For this table I ran PySCF 2.15.1 with PW91 on 10 films that contain silicon and took their density of states near the Fermi level and work function from the output. Before these calculations I had relaxed the crystal structures with PBEsol.

\begin{tabular}{lrrrr}
\hline
crystal & crystal structure & film & DOS within 0.2 eV of the Fermi level (states/eV per atom) & work function (eV) \\
\hline
Pt2SiGe(100) & – & 7 Å, Ge at the surface & 0.26 & 4.933 \\
Ta2Pt6Si3Ge(100) & – & 7 Å, Ta at the surface & 0.43 & 4.803 \\
WMoSi2(10-10) & P-3m1 & 8.1 Å & 0.66 & 4.758 \\
WMoSi2As2(100) & – & 8 Å, As at the surface & 0.70 & 4.670 \\
WMoSi4(100) & – & 8 Å, Si at the surface & 0.52 & 4.568 \\
Mo2Si3Ge(010) & Amm2 & 9.1 Å & 0.45 & 4.410 \\
NbIrSi(001) & Pnma & 10.9 Å & 0.68 & 4.363 \\
WMoSi2Ge2(100) & – & 8 Å, Ge at the surface & 0.57 & 4.288 \\
Ta2Si(101) & I4/mcm & 9.7 Å & 0.82 & 4.154 \\
Al2WMoSi2(100) & – & 8 Å, Al at the surface & 0.75 & 3.201 \\
\hline
\end{tabular}

The density of states near the Fermi level ranges from 0.26 states/eV per atom for Pt2SiGe(100) up to 0.82 states/eV per atom for Ta2Si(101). There is a loose tendency for crystals with a larger work function to have a lower density of states near the Fermi level.

I'd point out WMoSi2(10-10) and Mo2Si3Ge(010) as a counterexample. WMoSi2(10-10) has a work function of 4.758 eV and Mo2Si3Ge(010) one of 4.410 eV, while their densities of states near the Fermi level are 0.66 states/eV per atom and 0.45 states/eV per atom, so the density of states near the Fermi level of WMoSi2(10-10) is higher. Among the 4 crystals that contain germanium, the mean density of states near the Fermi level is 0.43 states/eV per atom, compared with 0.69 states/eV per atom for the remaining ones.